## Mean nearest-neighbour distance, density of states near the Fermi level and formation energy computed for crystals of space group C2/m that contain germanium

The table lists the mean nearest-neighbour distance, density of states near the Fermi level and formation energy of 17 crystals of space group C2/m that contain germanium, calculated with PBEsol in the unnamed plane-wave code.

```
crystal,mean nearest-neighbour distance (Å),DOS within 0.2 eV of the Fermi level (states/eV per atom),formation energy (eV/atom)
SiGeSn,2.4663,0.0,0.071
SiGeC,1.8345,0.1,0.361
SiGePb,2.4968,0.1,0.254
Pt4SiGe,2.4569,0.3,-0.575
BaSrRh4Ge4,2.6055,0.3,-0.780
Ge3C,2.0103,0.3,0.481
Pd5Si3Ge2,2.4330,0.3,-0.421
WGeSn,2.7230,0.3,0.185
IrGe,2.4968,0.4,-0.225
Pt5Si3Ge2,2.4352,0.4,-0.411
TiWGe,2.5480,0.4,-0.221
GeSn,2.7345,0.4,0.083
Ni5Si3Ge2,2.3350,0.5,-0.322
CoGe,2.3650,0.6,-0.291
Co5Si3Ge2,2.3472,0.6,-0.348
RuGe,2.5014,0.7,-0.124
V2GeC,2.1489,0.9,-0.501
```

The mean nearest-neighbour distance is largest for GeSn, at 2.7345 Å, and smallest for SiGeC, at 1.8345 Å. The mean nearest-neighbour distance does not follow the density of states near the Fermi level in any clear way here. The mean nearest-neighbour distance increases at every step of the series Ni5Si3Ge2 2.3350 Å, Pd5Si3Ge2 2.4330 Å, Pt5Si3Ge2 2.4352 Å, where only one element changes down a group.